**Crystals that contain vanadium and their Debye temperature and Poisson's ratio**

Calculations with PET-OMat-S, run in UPET 0.3.1, provide the Debye temperature and Poisson's ratio of the 15 crystals that contain vanadium listed below. Mean atomic masses are fixed by the chemical formula and therefore require no calculation. Whether each of these crystals can actually be made is not settled by such calculations, and some are known only on paper.

| crystal | structure | elastic Debye temperature (K) | mean atomic mass (u) | Poisson's ratio |
|---|---|---|---|---|
| VW2Si6 | Immm | 598 | 65.24 | 0.1968 |
| TiVN2 | P-3m1 | 821 | 31.71 | 0.2635 |
| V2MoSnO8 | Immm | 631 | 37.04 | 0.2952 |
| VRe3P4 | Pmm2 | 430 | 91.68 | 0.2966 |
| TiV3O8 | Pmmm | 747 | 27.39 | 0.2967 |
| HfVO4 | Pc | 529 | 48.90 | 0.3016 |
| Nb5VCoRh | Pmm2 | 418 | 84.66 | 0.3032 |
| V3O2F4 | Pmn2_1 | 500 | 28.98 | 0.3252 |
| ZrHfV4H8 | I-4 | 493 | 34.40 | 0.3293 |
| V2ReW | Heusler | 371 | 117.98 | 0.3303 |
| LuV2BiO8 | I-4 | 398 | 51.15 | 0.3322 |
| Nb2VRe | P2/m | 324 | 105.74 | 0.3648 |
| VNi2Si | Pmm2 | 405 | 49.10 | 0.3768 |
| VCo2Pb | Heusler | 244 | 94.00 | 0.3906 |
| ZrV6N7 | R-3 | 399 | 35.35 | 0.4234 |

A higher Debye temperature is usually accompanied by a lower Poisson's ratio in this table. Not every crystal fits. VNi2Si has a higher Debye temperature than V2ReW (405 K against 371 K), but a higher Poisson's ratio (0.3768 against 0.3303).

Those 3 crystals in the table that contain rhenium average 375 K in Debye temperature, while the others average 515 K. Of all the entries, TiVN2 shows the highest Debye temperature (821 K) and VCo2Pb the lowest (244 K). For LuV2BiO8 the Debye temperature is 398 K and for ZrV6N7 it is 399 K, nearly the same value, but the Poisson's ratio is 0.3322 for the former and 0.4234 for the latter.